Crystals that contain zirconium: densities of states near the Fermi level

We used SIESTA 5.4.2 with LDA to calculate the densities of states near the Fermi level of 6 crystals that contain zirconium. The table shows what came out. We did not relax the structures in this step. They had already been relaxed with r2SCAN. Unlike the other columns, the mean atomic mass is taken from the formula and not from the calculations.

| crystal | structure | DOS within 0.2 eV of the Fermi level (states/eV per atom) | mean atomic mass (u) |
|---|---|---|---|
| Zr2SiGe3 | C2 | 0.34 | 71 |
| ZrTiTa2Si4 | Pmm2 | 0.50 | 77 |
| ZrTiTa2N4 | Pmm2 | 0.36 | 70 |
| ZrTiV2Si4 | Pmm2 | 0.60 | 44 |
| ZrTiNb2Si4 | Pmm2 | 0.51 | 55 |
| ZrTiPd2Si4 | Pm | 0.43 | 58 |

The density of states near the Fermi level ranges from 0.34 states/eV per atom for Zr2SiGe3 up to 0.60 states/eV per atom for ZrTiV2Si4. Most of the time, the crystals whose mean atomic mass is higher are the ones whose density of states near the Fermi level is lower.

This does not hold for ZrTiTa2Si4 and ZrTiTa2N4, though: the mean atomic mass of ZrTiTa2Si4 is higher (77 u compared with 70 u), yet its density of states near the Fermi level is higher than that of ZrTiTa2N4 (0.50 states/eV per atom compared with 0.36 states/eV per atom). We can follow a single element down its group in ZrTiV2Si4 0.60 states/eV per atom, ZrTiNb2Si4 0.51 states/eV per atom, ZrTiTa2Si4 0.50 states/eV per atom. The density of states near the Fermi level decreases at each step. Whether all of these crystals can be made is not something these calculations answer, and a few exist only on paper.